The values in the table are not measured but calculated: maximum zone-centre phonon frequency without LO shift, density and minimum optical phonon frequency for 7 crystals that contain sulfur, obtained with r2SCAN in the unnamed plane-wave code.

| crystal | structure | max. phonon at Γ, no LO shift (cm⁻¹) | density (g/cm³) | min. optical phonon at Γ (cm⁻¹) |
|---|---|---|---|---|
| SnPb3Se2S2 | Pmmm | 197 | 7.24 | -97.7 |
| AlAuS2 | I-42d | 445 | 5.74 | -50.5 |
| BaSrCu2S2F2 | P4mm | 310 | 5.28 | 57.5 |
| HfTiS4 | P2_1/m | 361 | 5.17 | 60.6 |
| GaInS3 | R3c | 355 | 4.61 | 62.7 |
| Ga2SiS | I-42d | 412 | 3.85 | 85.2 |
| Cr2CdS4 | spinel | 387 | 4.21 | 96.2 |

On the whole, the density decreases as the minimum optical phonon frequency increases. A case that runs against it is Cr2CdS4, whose minimum optical phonon frequency of 96.2 cm⁻¹ exceeds the 85.2 cm⁻¹ of Ga2SiS, while its density of 4.21 g/cm³ is higher than the value for Ga2SiS, 3.85 g/cm³. In this set, no crystal has a density above that of SnPb3Se2S2 (7.24 g/cm³), and none has one below that of Ga2SiS (3.85 g/cm³).

Look at the phonon frequencies listed in the table. Any value printed with a minus sign is really an imaginary frequency, and its presence means the structure is not stable in the form given.